This page collects 14 films that contain fluorine together with their minimum direct gap, electron affinity and ionisation energy, which we calculated with PBE0@PBE using GPAW. Before these calculations, all structures were relaxed with PBE.

| crystal | crystal structure | film | minimum direct gap (eV) | electron affinity (eV) | ionisation energy (eV) |
|---|---|---|---|---|---|
| Sr2NF(11-20) | R-3m | 3.8 Å | 1.976 | 1.242 | 3.22 |
| CsLaNF(11-20) | R3m | 7.7 Å | 2.202 | 0.770 | 2.97 |
| YF3(010) | Pnma | 6.9 Å | 10.120 | 1.213 | 11.33 |
| CdF2(111) | fluorite | 9.5 Å | 6.187 | 4.495 | 10.39 |
| NaBiF4(11-20) | R-3m | 4.1 Å | 6.717 | 1.800 | 8.48 |
| SrZnPF(100) | P4/nmm | 4.0 Å | 2.814 | 2.575 | 5.39 |
| SnF2(001) | P4_12_12 | 10.7 Å | 5.094 | 1.716 | 6.81 |
| CaCdF4(100) | Pmmn | 7.8 Å | 6.684 | 2.517 | 9.20 |
| YTeF(100) | P4/nmm | 8.1 Å | 2.850 | 2.806 | 5.66 |
| MgF2(001) | rutile | 9.3 Å | 9.011 | 1.271 | 10.28 |
| NaHClF(11-20) | R3m | 4.1 Å | 7.440 | 1.541 | 8.95 |
| KF(001) | rock salt | 13.5 Å | 7.778 | 0.400 | 8.18 |
| NaYF4(11-20) | R-3m | 5.9 Å | 8.839 | 1.421 | 10.26 |
| SrCa2Cl2F4(110) | – | 10 Å, Cl at the surface | 7.577 | 2.379 | 9.96 |

Of all the crystals in the table, YF3(010) has the highest ionisation energy at 11.33 eV, while CsLaNF(11-20) has the lowest at 2.97 eV. The minimum direct gap and the ionisation energy broadly move together here, with a larger minimum direct gap typically paired with a higher ionisation energy. One exception to this is KF(001), which has a larger minimum direct gap than CdF2(111) (7.778 eV against 6.187 eV), yet its ionisation energy of 8.18 eV is lower than the 10.39 eV of CdF2(111).